Using UPET 0.3.1 with PET-OMat-S+D3(BJ), we calculated the volume per atom, density and lattice parameter b of 20 crystals of space group Pm that contain nitrogen. Here are the numbers.

```
crystal       volume per atom (Å³)  density (g/cm³)   b (Å)
B3As3N8                      9.804             4.47  2.7991
Al3In2B3N8                   9.662             4.89  2.9722
Al3BN4                       9.243             3.32  2.9857
Sc2Al3B3N8                   9.435             3.47  2.9928
Si3Ge3N8                    11.425             4.30  2.9989
ZrSi4GeN8                   11.804             3.90  3.0128
Si3Ge2SnN8                  11.942             4.57  3.0472
Si2GeSn2CN8                 11.837             4.91  3.0549
Y2Al3B3N8                   10.179             4.11  3.0613
SiGeSnN4                    12.755             5.12  3.1298
Sc6AlInN8                   11.062             4.91  3.1576
SiGe3Sn2N8                  13.261             5.33  3.1651
Si2GeSn3N8                  13.702             5.17  3.1839
Zr2HfSi2GeN8                13.882             5.14  3.1875
V3Al3N8                     11.714             3.50  3.1923
Zr3HfSi2N8                  14.258             5.16  3.2746
YAlGa2N4                    12.711             5.08  3.3111
Nb3Al3N8                    13.486             4.15  3.3313
AlIn3N4                     14.251             6.23  3.4187
AlIn3AsN3                   16.992             5.97  3.6682
```

The volume per atom and the density mostly move together here. A crystal with a larger volume per atom usually also has a higher density. For ZrSi4GeN8 against Al3In2B3N8 it works the other way: the larger volume per atom belongs to ZrSi4GeN8 (11.804 Å³ against 9.662 Å³), but the density of ZrSi4GeN8 is lower (3.90 g/cm³ against 4.89 g/cm³). To get the density, divide the mean atomic mass (in u) by the volume per atom (in Å³) and multiply by 1.6605. That gives g/cm³. The highest density in the table belongs to AlIn3N4 (6.23 g/cm³), and the lowest to Al3BN4 (3.32 g/cm³).